The table below lists the band gaps of 12 crystals of space group R3m that contain sulfur, as calculated with r2SCAN+D3(BJ) in GPAW 26.7.0. All structures were relaxed beforehand with PBE+D3(BJ), and these geometries were kept for the present calculations. No calculation is involved in the mean atomic mass, which is determined by the formula.

```
crystal      mean atomic mass (u)  band gap (eV)
GaS                            51           1.81
BiSbS3                         85           0.57
GaAgSeS                        72           0.00
InS                            73           1.13
Sb2Te2S                       106           0.45
ZnSiCS                         34           0.00
Bi2TeSeS                      131           0.38
Al2SeS                         41           1.59
CdSnS2                         74           0.65
Bi2Sb2Se3S3                    99           0.51
HgPbS2                        118           0.67
InSbTe2S                      105           0.29
```

A comparison of GaAgSeS and InS shows that a similar mean atomic mass (72 u, 73 u) does not imply a similar band gap (0.00 eV, 1.13 eV). No clear relation between mean atomic mass and band gap is apparent in this table.